Calculated electron affinity and ionisation energy of films that contain germanium

This table holds the electron affinity and ionisation energy that I calculated for 9 films that contain germanium. The calculations were done with HSE06 in VASP 6.6.1. The geometries had been relaxed with PBEsol before I ran these calculations.

```
crystal            crystal structure              film  electron affinity (eV)  ionisation energy (eV)
Ge3N4(0001)                   P6_3/m             7.7 Å                     4.8                   6.768
Ag2GeS3(010)                  Cmc2_1            10.4 Å                     4.2                   6.259
Ge2TeS(11-20)                    R3m             6.0 Å                     4.1                   4.932
Ge4SnTe2S3(11-20)                R3m             6.0 Å                     4.0                   4.839
GeSnSb2Te5(010)                   Cm             6.1 Å                     3.7                   4.572
Ge3Sn(10-10)                   P-3m1  10.8 Å, H-capped                     3.7                   4.656
Si3GeSn2(100)                   Imm2   6.2 Å, H-capped                     3.3                   5.007
SiGeSn2(11-20)                   R3m   6.4 Å, H-capped                     3.2                   5.029
Si5Ge(100)                      Imm2   5.8 Å, H-capped                     3.0                   5.270
```

No clear connection between the electron affinity and the ionisation energy shows up in these results. Of all the crystals, Ge3N4(0001) has the highest ionisation energy, at 6.768 eV, and GeSnSb2Te5(010) has the lowest, at 4.572 eV. For the 5 crystals that contain tin, the ionisation energy averages 4.821 eV. For all other crystals in the table it averages 5.807 eV.